## Minimum optical phonon frequency, volume per atom and lattice thermal conductivity at 300 K of crystals of three elements: Calculated Values

The table lists the minimum optical phonon frequency, volume per atom and lattice thermal conductivity at 300 K of 7 crystals of three elements, calculated with PET-OMat-S+D3(BJ) in UPET 0.3.1.

| crystal | structure | min. optical phonon at Γ (cm⁻¹) | volume per atom (Å³) | lattice thermal conductivity at 300 K (W/(m K)) |
|---|---|---|---|---|
| CdPbAs2 | I-42d | 18.75 | 29.9 | 4 |
| CaMg2As2 | P-3m1 | 112.80 | 22.6 | 7 |
| Ca6GeO8 | Fm-3m | 131.88 | 13.9 | 9 |
| Zn2BeS3 | R3m | 62.54 | 17.6 | 22 |
| Zn2BeS3 | P3m1 | 62.19 | 17.6 | 22 |
| TiCoAs | half-Heusler | 261.72 | 14.2 | 32 |
| YScN2 | P-4m2 | 198.30 | 16.1 | 44 |

Of all entries, TiCoAs reaches the highest minimum optical phonon frequency (261.72 cm⁻¹) and CdPbAs2 the lowest (18.75 cm⁻¹). Crystals with a higher minimum optical phonon frequency mostly have a smaller volume per atom. The tendency fails for CaMg2As2 and Zn2BeS3 (P3m1). Although CaMg2As2 has the higher minimum optical phonon frequency, 112.80 cm⁻¹ against 62.19 cm⁻¹, its volume per atom of 22.6 Å³ is larger than the 17.6 Å³ of Zn2BeS3 (P3m1).